**Electron affinity, band gap and ionisation energy in a set of films that contain zinc**

Here we look at 9 films that contain zinc. Their electron affinity, band gap and ionisation energy were calculated with HSE06 in the unnamed code and are given in the table. The calculations start from structures that had already been relaxed with PBEsol.

```
crystal,crystal structure,film,electron affinity (eV),band gap (eV),ionisation energy (eV)
MgZn4Se4S(11-20),R3m,4.0 Å,2.997,3.525,6.5
MgZnSe2(11-20),R3m,12.2 Å,3.387,3.184,6.6
Mg2ZnO3(11-20),P-3m1,7.5 Å,2.759,2.699,5.5
MgZnO2(010),C2/m,6.0 Å,3.157,2.573,5.7
ZnHgSeS(11-20),P3m1,8.1 Å,4.033,2.178,6.2
K2ZnCdBi2(11-20),P-6m2,4.8 Å,2.419,1.484,3.9
Sr2ZnAsP(100),Cmc2_1,8.4 Å,2.228,1.186,3.4
MgZnCdP2(11-20),–,"8 Å, Cd at the surface",3.610,1.013,4.6
ZnBeGeSnP4(100),I-4,13.5 Å,4.712,0.503,5.2
```

The highest ionisation energy belongs to MgZnSe2(11-20) (6.6 eV). The lowest ionisation energy belongs to Sr2ZnAsP(100) (3.4 eV). Crystals with a higher ionisation energy mostly have a larger band gap as well. The tendency does not hold everywhere. Compare ZnHgSeS(11-20) and Mg2ZnO3(11-20): the ionisation energy is 6.2 eV for ZnHgSeS(11-20) and 5.5 eV for Mg2ZnO3(11-20), while the band gap is 2.178 eV for ZnHgSeS(11-20) and 2.699 eV for Mg2ZnO3(11-20), so the band gap of ZnHgSeS(11-20) is smaller. If we split the table, the 3 crystals that contain selenium come to a mean ionisation energy of 6.4 eV, compared with 4.7 eV for the others.